### Crystals of space group P3m1: shear modulus, Debye temperature and mean nearest-neighbour distance

For 13 crystals of space group P3m1 we ran PET-OMat-S calculations in UPET 0.3.1. The table shows the resulting shear modulus, Debye temperature and mean nearest-neighbour distance.

| crystal | shear modulus (GPa) | elastic Debye temperature (K) | mean nearest-neighbour distance (Å) |
|---|---|---|---|
| CuAg2Sn | 10 | 132.8 | 2.77 |
| MgHgTeSe | 14 | 165.0 | 2.72 |
| AlSbAsN | 15 | 214.5 | 2.16 |
| SiGe4Sn | 36 | 307.9 | 2.49 |
| Mn3CuAg2 | 36 | 282.6 | 2.65 |
| Y4AlInN6 | 37 | 363.1 | 2.16 |
| Ga2InAsN2 | 40 | 338.3 | 2.07 |
| Ni7Si2Ge2 | 41 | 340.2 | 2.33 |
| Ni3CuAg2 | 46 | 311.1 | 2.56 |
| GaB5As3P3 | 87 | 611.5 | 2.05 |
| TiCo6Si3Ge3 | 112 | 562.1 | 2.39 |
| SiSnC2 | 118 | 648.5 | 1.97 |
| Hf2TaSiC2 | 122 | 443.4 | 2.33 |

The mean nearest-neighbour distance ranges from 1.97 Å for SiSnC2 up to 2.77 Å for CuAg2Sn. Crystals with a larger mean nearest-neighbour distance tend to have a lower Debye temperature, though not in every case. An example that breaks the pattern: TiCo6Si3Ge3 (mean nearest-neighbour distance 2.39 Å, Debye temperature 562.1 K) and Ga2InAsN2 (mean nearest-neighbour distance 2.07 Å, Debye temperature 338.3 K). Although the mean nearest-neighbour distance of TiCo6Si3Ge3 is larger, its Debye temperature is higher. Ga2InAsN2 and GaB5As3P3 have nearly the same mean nearest-neighbour distance (2.07 Å and 2.05 Å), but their Debye temperature differs clearly: 338.3 K against 611.5 K.